Calculated ionisation energy, layer spacing, electron affinity and minimum direct gap of sheets that contain zirconium

We look at 6 sheets that contain zirconium. The table gives their ionisation energy, layer spacing, electron affinity and minimum direct gap. The values were calculated in CP2K with optB88-vdW.

| crystal | form | ionisation energy (eV) | layer spacing (Å) | electron affinity (eV) | minimum direct gap (eV) |
|---|---|---|---|---|---|
| ZrIN | 2 layers | 5.4 | 10.5869 | 4.7 | 1.85 |
| ZrNCl | 2 layers | 6.9 | 9.2151 | 5.1 | 2.15 |
| ZrHf2S6 | 2 layers | 6.8 | 5.8338 | 5.5 | 1.64 |
| Zr2PtSnS8 | 2 layers | 6.6 | 5.7515 | 5.6 | 1.06 |
| ZrHfS4 | 3 layers | 6.8 | 5.8293 | 5.7 | 1.10 |
| ZrS2 | turned 180°, S over S | 6.8 | 6.3462 | 5.8 | 1.64 |

- ZrNCl has the largest minimum direct gap in the table, 2.15 eV. The smallest minimum direct gap belongs to Zr2PtSnS8, with 1.06 eV.
- Crystals with a larger minimum direct gap mostly have a larger layer spacing as well.
- ZrNCl has a larger minimum direct gap than ZrIN (2.15 eV against 1.85 eV). Yet its layer spacing is smaller: 9.2151 Å against 10.5869 Å.